## A comparison of crystals of space group C2/m by Young's modulus, volume per atom and Debye temperature

The table below lists the Young's modulus, volume per atom and Debye temperature of 7 crystals of space group C2/m, all of which I calculated with EAM in LAMMPS.

```json
[
  {"crystal": "Ni3Pd2", "Young's modulus (GPa)": 121.97, "volume per atom (Å³)": 12.719, "elastic Debye temperature (K)": 301.4},
  {"crystal": "Ni3Pd", "Young's modulus (GPa)": 159.30, "volume per atom (Å³)": 12.016, "elastic Debye temperature (K)": 361.1},
  {"crystal": "Pd2Pt3", "Young's modulus (GPa)": 181.49, "volume per atom (Å³)": 14.791, "elastic Debye temperature (K)": 261.7},
  {"crystal": "TiMo6", "Young's modulus (GPa)": 280.24, "volume per atom (Å³)": 15.883, "elastic Debye temperature (K)": 450.7},
  {"crystal": "Ag3Mo5", "Young's modulus (GPa)": 190.29, "volume per atom (Å³)": 16.728, "elastic Debye temperature (K)": 349.7},
  {"crystal": "WMo6", "Young's modulus (GPa)": 335.40, "volume per atom (Å³)": 15.699, "elastic Debye temperature (K)": 445.5},
  {"crystal": "TaW6", "Young's modulus (GPa)": 365.62, "volume per atom (Å³)": 16.096, "elastic Debye temperature (K)": 360.1}
]
```

When I compared the volume per atom with the Young's modulus, a larger volume per atom was most of the time linked to a higher Young's modulus. An example that breaks the pattern is Ag3Mo5 compared with WMo6. Its volume per atom (16.728 Å³) is larger than that of WMo6 (15.699 Å³), and still its Young's modulus (190.29 GPa) is lower than the 335.40 GPa of WMo6.

For the 3 crystals that contain palladium, I got a mean volume per atom of 13.175 Å³, compared with 16.102 Å³ for all other crystals in the table. At the top of the range for volume per atom is Ag3Mo5 with 16.728 Å³, and at the bottom is Ni3Pd with 12.016 Å³.